For 10 crystals of space group Pmmm, the table lists mean nearest-neighbour distance, maximum zone-centre phonon frequency without LO shift, formation energy and minimum optical phonon frequency as calculated at the PBE level in VASP 6.6.1.

```
crystal	mean nearest-neighbour distance (Å)	max. phonon at Γ, no LO shift (cm⁻¹)	formation energy (eV/atom)	min. optical phonon at Γ (cm⁻¹)
SrMgHfTiO6	2.137	839.22	-2.906	-247
Zr3GeO8	2.044	799.91	-2.894	67
KNaNbVO6	2.084	811.91	-2.312	-568
Si2GeSnO8	1.858	879.60	-1.954	-35
NiPt3S4	2.287	466.40	-0.387	51
TiZnNi2	2.559	278.11	-0.358	152
FeCoNiPt	2.580	235.85	-0.150	128
Ta2AlCu	2.784	340.69	-0.065	75
TiVC2	2.093	661.03	0.041	-218
CoNiW2	2.645	243.63	0.051	81
```

Crystals with a higher maximum zone-centre phonon frequency without LO shift mostly have a lower formation energy. TiVC2 goes against this. Its maximum zone-centre phonon frequency without LO shift is higher than that of TiZnNi2 (661.03 cm⁻¹ against 278.11 cm⁻¹), yet its formation energy is higher (0.041 eV/atom against −0.358 eV/atom). At the top end of formation energy is CoNiW2 with 0.051 eV/atom. At the bottom end is SrMgHfTiO6 with −2.906 eV/atom. The phonon table uses negative numbers for imaginary frequencies. I read any such value as a sign that this form of the structure is not stable.